# Mean nearest-neighbour distance and density of crystals of three elements

The table below lists the mean nearest-neighbour distance and density of 13 crystals of three elements. All values were calculated with PBEsol in the unnamed plane-wave code.

```
crystal   structure  mean nearest-neighbour distance (Å)  density (g/cm³)
Ga7SbAs8         Pm                                2.463            5.272
Ni5RhMo2       Amm2                                2.508           10.249
SrRu2O6       P-31m                                1.991            5.302
HfSiO4        P-3m1                                1.740            3.355
Cu4SnP10        R3m                                2.230            4.299
In7As5P2        R3m                                2.596            5.375
Sr3Zr2O7     I4/mmm                                2.188            5.234
CoNiSi4        C2/m                                2.293            5.036
SnPbSe2      P4/mmm                                3.016            7.322
CaCu2O3        Pmmn                                1.918            4.920
FeRh2S4        C2/m                                2.287            6.319
Sc2InN3      P2_1/m                                2.223            5.880
Cu2ICl         P3m1                                2.365            5.358
```

The mean nearest-neighbour distance ranges from 1.740 Å for HfSiO4 to 3.016 Å for SnPbSe2. In general, the density rises with the mean nearest-neighbour distance, though not in every case.

Ga7SbAs8 and Sc2InN3 run against this tendency. Ga7SbAs8 has the larger mean nearest-neighbour distance (2.463 Å against 2.223 Å), yet its density is lower (5.272 g/cm³ against 5.880 g/cm³). Cu4SnP10 and SrRu2O6 likewise do not follow the tendency. With 2.230 Å, Cu4SnP10 has a larger mean nearest-neighbour distance than SrRu2O6, which reaches 1.991 Å. The density of Cu4SnP10 is nonetheless lower, at 4.299 g/cm³ against 5.302 g/cm³. The mean nearest-neighbour distance hardly separates Ga7SbAs8 (2.463 Å) from Ni5RhMo2 (2.508 Å). The density does, with 5.272 g/cm³ against 10.249 g/cm³.